Table of volume per atom and density for crystals that contain scandium

Using SevenNet 0.13.0 with SevenNet-l3i5+D3(BJ), volume per atom and density were calculated for 12 crystals that contain scandium. The table gives the results. No calculation lies behind the mean atomic mass. It is fixed by the composition in the formula.

```
crystal     structure  volume per atom (Å³)  mean atomic mass (u)  density (g/cm³)
LaScTa2O8         I-4                12.510                 56.15              7.5
LuScTaNbO8         P2                12.120                 51.81              7.1
LaScFeBiO6         R3                12.890                 54.47              7.0
ScGaIn2O6       P-6m2                12.402                 44.03              5.9
Sc2TaNbO8        Cmmm                12.055                 40.98              5.6
ScInO3            R3c                12.369                 41.55              5.6
ScInCu2O4        C2/m                13.279                 43.86              5.5
ScGaInN3           Pm                13.819                 45.25              5.4
LaScAl2O6         R32                10.266                 33.38              5.4
ScAlGa2O6          R3                 9.942                 30.74              5.1
ScInF6          P-3m1                12.738                 34.22              4.5
Sc4AlN5          R-3m                10.608                 27.68              4.3
```

Crystals with a higher mean atomic mass mostly have a larger volume per atom as well, though not in every case. Not every pair fits. LuScTaNbO8 has 51.81 u for the mean atomic mass and ScInF6 has 34.22 u, but the volume per atom of LuScTaNbO8 (12.120 Å³) is smaller than that of ScInF6 (12.738 Å³). Of all entries, ScGaInN3 has the largest volume per atom (13.819 Å³) and ScAlGa2O6 the smallest (9.942 Å³). These calculations say nothing about whether every crystal here can be made. Several may exist only on paper.